For 16 crystals with the Heusler structure, the maximum atomic spin moment and Fermi velocity were calculated with PW91 using FLEUR. The results are tabulated below. Geometry: relaxed with PBEsol prior to the calculations recorded here.

| crystal | max. spin moment of an atom (μB) | mean Fermi velocity (×10⁵ m/s) |
|---|---|---|
| MnPd2Ge | 3.707 | 5.7 |
| MnNi2Sn | 3.490 | 4.5 |
| MnNi2Ge | 3.268 | 4.1 |
| MnCo2Ge | 2.951 | 5.2 |
| MnCo2Si | 2.896 | 5.2 |
| MnRu2Ge | 2.861 | 3.0 |
| AlFeCo2 | 2.724 | 6.3 |
| MnGaCo2 | 2.623 | 2.0 |
| AlCo2Ru | 1.497 | 3.2 |
| Li2TmIn | 1.364 | 1.0 |
| TmInAu2 | 1.329 | 1.3 |
| TmInAg2 | 1.326 | 1.0 |
| AlCo2Mo | 1.173 | 2.4 |
| CdNi2Ru | 1.137 | 1.6 |
| VNi2Sn | 0.741 | 2.0 |
| AlCo2Ag | 0.728 | 2.2 |

Averaged over the 3 crystals that contain indium, the Fermi velocity was 1.1 ×10⁵ m/s, against 3.6 ×10⁵ m/s for the rest. The table showed a tendency for the maximum atomic spin moment to be larger in crystals whose Fermi velocity was higher. Against this tendency, the maximum atomic spin moment of AlCo2Ag (0.728 μB) was smaller than that of Li2TmIn (1.364 μB), even though AlCo2Ag had the higher Fermi velocity (2.2 ×10⁵ m/s against 1.0 ×10⁵ m/s). The comparison of AlFeCo2 with MnNi2Sn likewise gave an exception. With 6.3 ×10⁵ m/s, AlFeCo2 had the higher Fermi velocity (4.5 ×10⁵ m/s for MnNi2Sn), but its maximum atomic spin moment (2.724 μB) was smaller than that of MnNi2Sn (3.490 μB).